This table collects calculated volume per atom, maximum zone-centre phonon frequency without LO shift, density and band gap for 7 crystals that contain selenium, obtained with HSE06 in the unnamed code. Calculations of this kind cannot tell whether every crystal in this list can actually be made. Some are known only on paper.

```
crystal             volume per atom (Å³)  max. phonon at Γ, no LO shift (cm⁻¹)  density (g/cm³)  band gap (eV)
GeSeS (P4/mbm)                     20.72                                 501.0              4.9           0.00
ZnCu2SiSe2S2 (C2)                  19.81                                 495.9              4.6           2.05
Bi2SeO2 (I4/mmm)                   18.39                                 438.4              9.6           1.13
Li2Al2SeS3 (C2)                    20.58                                 437.5              2.5           4.36
Mg2AlCuSe4 (I-42m)                 24.14                                 352.4              3.9           2.72
ScZnAsSe (R3m)                     25.98                                 273.3              4.2           2.30
LaLuSe3 (Pnma)                     27.59                                 206.4              6.6           2.74
```

The volume per atom ranges from 18.39 Å³ for Bi2SeO2 to 27.59 Å³ for LaLuSe3. As a tendency, the maximum zone-centre phonon frequency without LO shift decreases as the volume per atom increases, so crystals with a larger volume per atom mostly show a lower maximum zone-centre phonon frequency without LO shift.

The tendency does not hold for GeSeS and Bi2SeO2. Although the volume per atom of GeSeS is larger (20.72 Å³ against 18.39 Å³), its maximum zone-centre phonon frequency without LO shift is higher (501.0 cm⁻¹ against 438.4 cm⁻¹). Taking the 3 crystals that contain sulfur separately, their mean volume per atom is 20.37 Å³, compared with 24.02 Å³ for the remaining crystals.